Computed minimum direct gaps of crystals that contain calcium

For 10 crystals that contain calcium, the following table gives the minimum direct gaps. These values come from calculations with G0W0@PBE, carried out in ABINIT 10.8.3. It should be kept in mind that the geometries come from a prior relaxation with LDA. The mean atomic mass requires no calculation of the crystal at all, since it follows from the formula.

```
crystal,structure,minimum direct gap (eV),mean atomic mass (u)
CaF2,fluorite,11.3,26.0
CaTiO3,P4mm,4.7,27.2
CaO,rock salt,6.3,28.0
CaZnO2,P3m1,3.1,34.4
CsCaH3,cubic perovskite,5.3,35.2
CaSnO3,R3m,4.6,41.4
BaCa2As2,P-3m1,2.3,73.5
CaLiBi,half-Heusler,2.4,85.3
BaCa2Sb2,P-3m1,2.3,92.2
BaCa2Bi2,P-3m1,1.9,127.1
```

The two ends of the table in minimum direct gap are CaF2, with 11.3 eV, and BaCa2Bi2, with 1.9 eV, the former having the largest minimum direct gap and the latter the smallest minimum direct gap. On the whole, the mean atomic mass and the minimum direct gap move in opposite directions: where the mean atomic mass is higher, the minimum direct gap is mostly smaller, with some exceptions. CaO and CaTiO3 run against this tendency. CaO has the higher mean atomic mass (28.0 u against 27.2 u), while its minimum direct gap of 6.3 eV is larger than the 4.7 eV of CaTiO3. If we separate out the 3 crystals that contain barium, their mean minimum direct gap is 2.2 eV, while the others average 5.4 eV.